Mean nearest-neighbour distance, maximum zone-centre phonon frequency without LO shift and minimum optical phonon frequency of crystals that contain boron

The table below lists the mean nearest-neighbour distance, maximum zone-centre phonon frequency without LO shift and minimum optical phonon frequency of 11 crystals that contain boron, all calculated with MACE-MPA-0 in MACE.

| crystal | structure | mean nearest-neighbour distance (Å) | max. phonon at Γ, no LO shift (cm⁻¹) | min. optical phonon at Γ (cm⁻¹) |
|---|---|---|---|---|
| Mn3W3B4 | Amm2 | 2.10 | 664 | 111 |
| NbB2 | P6/mmm | 2.02 | 758 | 354 |
| FeNi3B4 | Pm | 1.94 | 700 | 146 |
| NiB | Cmcm | 1.93 | 694 | 195 |
| InB5Sb4N2 | P3m1 | 1.99 | 900 | −359 |
| ZrZnB2O6 | R-3 | 1.54 | 1165 | 140 |
| ScB2 | P6/mmm | 2.05 | 729 | 375 |
| InGeB4 | Pmmm | 2.07 | 542 | −249 |
| CoNi3B2 | Fmm2 | 2.12 | 487 | 125 |
| B2AsN | R3m | 1.71 | 914 | 257 |
| TiReB | Fmmm | 2.35 | 443 | −276 |

Looking at mean nearest-neighbour distance alone, TiReB leads with 2.35 Å, and ZrZnB2O6 trails with 1.54 Å. Where the mean nearest-neighbour distance is larger, the maximum zone-centre phonon frequency without LO shift is mostly lower. NbB2 and NiB go against this tendency. NbB2 has the larger mean nearest-neighbour distance (2.02 Å against 1.93 Å), yet its maximum zone-centre phonon frequency without LO shift is higher than that of NiB: 758 cm⁻¹ compared with 694 cm⁻¹.

Reading the table requires one convention: a negative phonon frequency represents an imaginary frequency. Such a frequency means this form of the structure is not stable.